### Computed bulk modulus, Young's modulus and maximum zone-centre phonon frequency without LO shift for crystals of three elements

Let me start with what is in the table: 16 crystals of three elements and their bulk modulus, Young's modulus and maximum zone-centre phonon frequency without LO shift, each value from a LAMMPS 22 Jul 2025 calculation with EAM.

| crystal | structure | bulk modulus (GPa) | Young's modulus (GPa) | max. phonon at Γ, no LO shift (cm⁻¹) |
|---|---|---|---|---|
| TiCuAg2 | P3m1 | 108 | 90.8 | 249 |
| Ni2AuPd | I-4m2 | 143 | 99.8 | 213 |
| Fe2NiCu | P3m1 | 130 | 107.8 | 270 |
| Al6CuPt | P4/mmm | 97 | 113.2 | 309 |
| FeCo2Pt | Pmm2 | 203 | 124.7 | 303 |
| Co5CuPt2 | P3m1 | 187 | 141.8 | 311 |
| Fe2CoNi | Heusler | 157 | 146.2 | 278 |
| FeCo3Pt2 | P3m1 | 198 | 147.0 | 310 |
| Fe7Co5Ni2 | P2/m | 170 | 161.8 | 306 |
| Co3Ni3Pd | R3 | 171 | 163.2 | 273 |
| Ni3Pd2Pt3 | Pmmm | 219 | 167.3 | 243 |
| Fe4Co3Pd | Im-3m | 185 | 176.6 | 322 |
| Fe2Pd3Pt3 | P4mm | 231 | 191.8 | 224 |
| Ta2WMo | Immm | 234 | 257.4 | 215 |
| Fe8W3Mo | P3m1 | 241 | 258.8 | 442 |
| TaW2Mo2 | Fmm2 | 267 | 316.6 | 260 |

Most of the time, the crystal with the higher bulk modulus is also the one with the higher Young's modulus. Not every pair fits. With 203 GPa, FeCo2Pt has a higher bulk modulus than Fe7Co5Ni2 (170 GPa), and still its Young's modulus of 124.7 GPa is lower than that of Fe7Co5Ni2, 161.8 GPa. Here's one grouping: 3 crystals that contain molybdenum, with a mean Young's modulus of 277.6 GPa, and the others, with a mean of 140.9 GPa. Nothing in the table has a Young's modulus above that of TaW2Mo2, 316.6 GPa, or below that of TiCuAg2, 90.8 GPa.